The table lists the work function and density of states near the Fermi level of 13 films with (10-10) faces that contain carbon, calculated with r2SCAN in the unnamed plane-wave code. The crystal structures were relaxed beforehand with a different method, PBEsol.

```
crystal	crystal structure	film	work function (eV)	DOS within 0.2 eV of the Fermi level (states/eV per atom)
Zr2InC(10-10)	P6_3/mmc	8.7 Å	3.64	0.616
ZrHf2C3(10-10)	P-3m1	11.3 Å	3.83	0.452
Ti2CN(10-10)	R-3m	4.3 Å	4.37	0.731
Mo3P2C(10-10)	R32	9.4 Å	4.38	0.493
Ni3C(10-10)	R-3c	3.9 Å	4.87	1.007
Hf2CN(10-10)	P-3m1	8.2 Å	3.49	0.531
ZrVC2(10-10)	R-3m	4.5 Å	3.75	0.682
Hf2CO(10-10)	R-3m	3.7 Å	3.87	0.577
Zr3C2N(10-10)	P-31m	14.6 Å	3.35	0.358
TaNbC2(10-10)	R-3m	4.5 Å	4.44	0.414
GeSn2C(10-10)	P6_3mc	16.9 Å	4.75	0.368
Zr2CN(10-10)	R-3m	4.7 Å	4.15	0.516
Ta2C(10-10)	–	8 Å, Ta at the surface	3.73	0.720
```

The highest density of states near the Fermi level in the table belongs to Ni3C(10-10) (1.007 states/eV per atom), the lowest to Zr3C2N(10-10) (0.358 states/eV per atom). In this table, density of states near the Fermi level and work function show no clear relation.